## Crystals that contain titanium: density, minimum direct gap and mean nearest-neighbour distance

Calculated density, minimum direct gap and mean nearest-neighbour distance for 9 crystals that contain titanium. Method: revPBE. Code: Quantum ESPRESSO.

```
crystal                density (g/cm³)  minimum direct gap (eV)  mean nearest-neighbour distance (Å)
TiCoSb (half-Heusler)             7.29                     1.68                                2.567
Ba2HfTiO6 (Fm-3m)                 7.01                     2.39                                2.210
PbTiO3 (P4mm)                     6.84                     2.96                                1.993
Ba2HfTiO6 (Amm2)                  6.80                     3.25                                2.149
Ba2TiPbO6 (Amm2)                  6.67                     1.10                                2.149
BaTiO3 (R3m)                      5.57                     3.33                                2.049
TiO2 (P4_2/mnm)                   4.09                     1.90                                1.964
TiO2 (P3_221)                     2.17                     3.42                                1.826
TiSiO4 (I-4)                      1.84                     4.19                                1.666
```

TiCoSb has the highest density in the table, 7.29 g/cm³. TiSiO4 has the lowest, 1.84 g/cm³. Sorting by density roughly sorts by mean nearest-neighbour distance too. A higher density mostly goes with a larger mean nearest-neighbour distance. Compare PbTiO3 and Ba2TiPbO6. PbTiO3 has the higher density, 6.84 g/cm³ against 6.67 g/cm³. But its mean nearest-neighbour distance is smaller, 1.993 Å against 2.149 Å. Split the table. The 4 crystals that contain barium have a mean density of 6.51 g/cm³. The remaining ones have 4.45 g/cm³.